Germanium vacancies: outward shift of the neighbours, defect formation energy and maximum shift of a host atom

Using PBEsol as implemented in GPAW, we obtain the outward shift of the neighbours, defect formation energy and maximum shift of a host atom of 7 germanium vacancies, shown in the table.

```
crystal   crystal structure                                                                               defect  mean outward shift of neighbours (Å)  defect formation energy (eV)  max. shift of a host atom (Å)
Si2Ge                  P3m1                                           Ge vacancy (site 2 of 2), cell of 23 atoms                                 -0.61                           2.5                           2.03
Si3Ge4Sn               Pmm2                                          Ge vacancy (next to 4 Si), cell of 31 atoms                                 -0.46                           3.5                           0.49
SiGe3                P2_1/m                                           Ge vacancy (site 3 of 3), cell of 31 atoms                                 -0.43                           2.2                           0.45
ZnGeP2                I-42d                                                         Ge vacancy, cell of 31 atoms                                 -0.22                           4.1                           0.23
SiGe7                   R3m  Ge vacancy (site 3 of 3), +1.6% biaxial strain in the (111) plane, cell of 31 atoms                                 -0.20                           3.0                           0.26
Cs2GeCl6              Fm-3m                                                         Ge vacancy, cell of 35 atoms                                 -0.05                           7.0                           0.71
GeO2               P4_2/mnm                                                         Ge vacancy, cell of 23 atoms                                  0.07                          11.7                           0.09
```

Of all crystals listed, the Ge vacancy in GeO2 shows the highest defect formation energy, at 11.7 eV, while the Ge vacancy in SiGe3 shows the lowest, at 2.2 eV. A higher defect formation energy largely goes together with a larger outward shift of the neighbours, though not for every pair of crystals. The tendency does not hold for the Ge vacancy in Si2Ge and the Ge vacancy in SiGe3. With a defect formation energy of 2.5 eV, the Ge vacancy in Si2Ge exceeds the Ge vacancy in SiGe3 (2.2 eV) in this respect, but its outward shift of the neighbours of -0.61 Å is smaller than that of the Ge vacancy in SiGe3, which is -0.43 Å. For the 4 crystals that contain silicon, we find a mean defect formation energy of 2.8 eV. The remaining crystals average 7.6 eV.